**Calculated minimum optical phonon frequency, longitudinal speed of sound and transverse speed of sound for crystals of space group Pmmm**

For this exercise we calculated the minimum optical phonon frequency, longitudinal speed of sound and transverse speed of sound of 13 crystals of space group Pmmm with PET-OMat-S, using UPET 0.3.1, and collected the results in the table. The mean atomic mass is included for comparison. It is taken from the formula and does not depend on the calculations.

```
crystal	min. optical phonon at Γ (cm⁻¹)	mean atomic mass (u)	longitudinal speed of sound (km/s)	transverse speed of sound (km/s)
Re7W	44.38	185.91	5.04	2.623
TaCoRhIr	119.79	133.75	5.52	3.190
FeCoPt2	96.03	126.23	3.87	2.859
TaCoRuMo	69.17	109.23	5.18	2.390
Ta2Co3Ru3	101.02	105.24	5.46	2.903
Mn2AlAu	119.83	83.46	4.31	2.436
TiAlCoPt	71.87	82.22	5.18	2.617
GaNi2Cu2Ag3	80.60	79.73	4.33	2.038
Fe3Ni4Pt	93.69	74.67	5.21	2.798
Hf3VO8	-212.48	59.53	6.53	3.379
NbCoSi2	-110.68	52.00	6.11	2.770
Mn2Al4NiAg	72.26	48.05	5.87	3.071
TiVSi2	59.39	38.74	7.00	3.622
```

In most cases, the crystal with the higher longitudinal speed of sound also has the higher transverse speed of sound. TaCoRuMo and FeCoPt2 go against this. The longitudinal speed of sound is higher for TaCoRuMo (5.18 km/s) than for FeCoPt2 (3.87 km/s), whereas the transverse speed of sound of TaCoRuMo, 2.390 km/s, is lower than that of FeCoPt2, 2.859 km/s. The longitudinal speed of sound ranges from 3.87 km/s for FeCoPt2 to 7.00 km/s for TiVSi2. If we take only the 3 crystals that contain platinum, we find a mean longitudinal speed of sound of 4.75 km/s, compared with 5.54 km/s for all others.

A frequency printed with a minus sign in this table is not a real negative frequency. It marks an imaginary one, and that is the sign that the structure is unstable in this form. Calculations of this kind do not tell us whether all of these crystals can be made, and some of them exist only on paper.